Set out below are the maximum atomic spin moment and work function of 10 films that contain cobalt. Every value was calculated with GPAW, using LDA. All structures had been relaxed beforehand at the PBEsol level.

<table>
<tr><th>crystal</th><th>crystal structure</th><th>film</th><th>max. spin moment of an atom (μB)</th><th>work function (eV)</th></tr>
<tr><td>CoPd(001)</td><td>–</td><td>9 Å, Pd at the surface</td><td>1.902</td><td>5.18</td></tr>
<tr><td>Co2Cu3(001)</td><td>Immm</td><td>18.9 Å</td><td>1.691</td><td>4.13</td></tr>
<tr><td>Fe2CoPd(110)</td><td>P4/mmm</td><td>5.7 Å</td><td>2.860</td><td>5.07</td></tr>
<tr><td>FeCo3(111)</td><td>Cu3Au type</td><td>4.0 Å</td><td>2.515</td><td>3.92</td></tr>
<tr><td>CoRu(001)</td><td>–</td><td>8 Å, Ru at the surface</td><td>1.596</td><td>5.65</td></tr>
<tr><td>TiCoCu(001)</td><td>–</td><td>9 Å, Co at the surface</td><td>0.414</td><td>4.54</td></tr>
<tr><td>CoNi2(0001)</td><td>–</td><td>12 Å, Ni at the surface</td><td>1.685</td><td>5.29</td></tr>
<tr><td>InCo2Au(100)</td><td>–</td><td>7 Å, Co at the surface</td><td>1.720</td><td>4.62</td></tr>
<tr><td>CoRuSi2(100)</td><td>P2_1</td><td>9.1 Å</td><td>0.000</td><td>4.68</td></tr>
<tr><td>Co2Pd3(111)</td><td>–</td><td>11 Å, Co at the surface</td><td>1.985</td><td>5.11</td></tr>
</table>

At 5.65 eV, the work function of CoRu(001) is the largest in the table, whereas that of FeCo3(111), at 3.92 eV, is the smallest. One looks in vain here for a systematic link between the work function and the maximum atomic spin moment.